For 8 crystals that contain tin, the table reports densities of states near the Fermi level as obtained from calculations with revPBE. These calculations were carried out in GPAW. All calculations start from structures that had been relaxed with r2SCAN. The mean atomic mass is included for reference. It is obtained from the formula rather than computed.

| crystal | structure | DOS within 0.2 eV of the Fermi level (states/eV per atom) | mean atomic mass (u) |
|---|---|---|---|
| CdSnO2 | P4/nmm | 0.185 | 66 |
| Si3Sn6C | Cm | 0.160 | 81 |
| GeSn | zinc blende | 0.027 | 96 |
| Zn3SnTe4 | P4/mmm | 0.303 | 103 |
| In3Ag3SnSb | Pm | 0.375 | 114 |
| Cd3SnTe4 | P4/mmm | 0.256 | 121 |
| IrSn4 | Ccce | 0.399 | 133 |
| InAuSn3 | Cc | 0.381 | 134 |

- Crystals with a higher density of states near the Fermi level tend to have a higher mean atomic mass.
- CdSnO2 runs against this tendency when compared with GeSn. Its density of states near the Fermi level is higher, with 0.185 states/eV per atom as opposed to 0.027 states/eV per atom. Its mean atomic mass, however, is lower, with 66 u as opposed to 96 u.
- At 0.399 states/eV per atom, the density of states near the Fermi level of IrSn4 is the highest in the set. At 0.027 states/eV per atom, that of GeSn is the lowest.